Using LDA in VASP, we calculate the density of states at the Fermi level and volume per atom for each of 6 crystals of the CdI2 type. The table shows the values. LDA typically underestimates volumes a little, so the densities it gives are slightly high.

\begin{tabular}{lrr}
\hline
crystal & DOS at the Fermi level (states/eV per atom) & volume per atom (Å³) \\
\hline
PtSe2 & 0.268 & 19.334 \\
In2Au & 0.339 & 21.852 \\
Ag2Au & 0.259 & 16.236 \\
NbTe2 & 0.639 & 24.785 \\
SiTe2 & 0.501 & 26.188 \\
PtTe2 & 0.445 & 23.836 \\
\hline
\end{tabular}

The density of states at the Fermi level is highest for NbTe2, at 0.639 states/eV per atom, and lowest for Ag2Au, at 0.259 states/eV per atom. Sorting the rows by volume per atom shows that the density of states at the Fermi level mostly grows along with it, so a larger volume per atom tends to mean a higher density of states at the Fermi level. SiTe2 and NbTe2 go against this tendency. The volume per atom of SiTe2 is larger (26.188 Å³ against 24.785 Å³), yet its density of states at the Fermi level is lower (0.501 states/eV per atom against 0.639 states/eV per atom).